Using SIESTA with PBEsol+U, I calculated the band gaps of 6 crystals of space group Pmm2 that contain oxygen, and these are the values. The geometries used here had been relaxed with PBE in advance. Only the mean atomic mass is not a calculated quantity here, since it follows from the formula.

```
crystal    band gap (eV)  mean atomic mass (u)
SrZr2PbO6           3.22                    57
SrTi2PbO6           2.68                    49
KScZr2O6            3.59                    36
SrHf2PbO6           3.21                    75
KScSn2O6            1.32                    42
ZrHf2SnO8           2.26                    58
```

The band gap ranges from 1.32 eV for KScSn2O6 to 3.59 eV for KScZr2O6. The band gap and the mean atomic mass do not appear to be related in any clear way here.